## Table of effective electron mass and mean nearest-neighbour distance, crystals that contain oxygen

Calculated effective electron mass and mean nearest-neighbour distance for 13 crystals that contain oxygen follow. Method: r2SCAN+D3(BJ), program: VASP 6.6.1. The mass column is derived from the formula alone.

| crystal | electron mass (mₑ) | mean atomic mass (u) | mean nearest-neighbour distance (Å) |
|---|---|---|---|
| KLaO2 (R-3m) | 0.8 | 53 | 2.550 |
| PbO (Pbcm) | 0.3 | 112 | 2.233 |
| LiLa4AuO8 (Cmmm) | 1.3 | 63 | 2.226 |
| Bi2O3 (Fd-3m) | 0.5 | 93 | 2.117 |
| HgO (P3_221) | 2.2 | 108 | 2.063 |
| HgO (Pnma) | 1.2 | 108 | 2.057 |
| MgSnO3 (R32) | 0.3 | 38 | 2.034 |
| Sb2O3 (Fd-3m) | 0.6 | 58 | 1.987 |
| MgGeO3 (Pnma) | 0.4 | 29 | 1.915 |
| ZnAl2O4 (spinel) | 0.4 | 26 | 1.912 |
| Si2GeO6 (C222) | 0.5 | 25 | 1.620 |
| H2SeO3 (P1) | 1.2 | 21 | 1.213 |
| ZnH2O2 (P-3m1) | 0.4 | 20 | 1.195 |

The table shows a tendency for mean atomic mass to follow mean nearest-neighbour distance. Crystals with a larger mean nearest-neighbour distance mostly have a higher mean atomic mass. KLaO2 and HgO (Pnma) go against this tendency. KLaO2 has the larger mean nearest-neighbour distance (2.550 Å against 2.057 Å), yet its mean atomic mass is lower: 53 u against 108 u. Mean nearest-neighbour distance is largest for KLaO2, at 2.550 Å, and smallest for ZnH2O2, at 1.195 Å. PbO and LiLa4AuO8 have nearly the same mean nearest-neighbour distance (2.233 Å, 2.226 Å) but clearly different mean atomic mass (112 u, 63 u).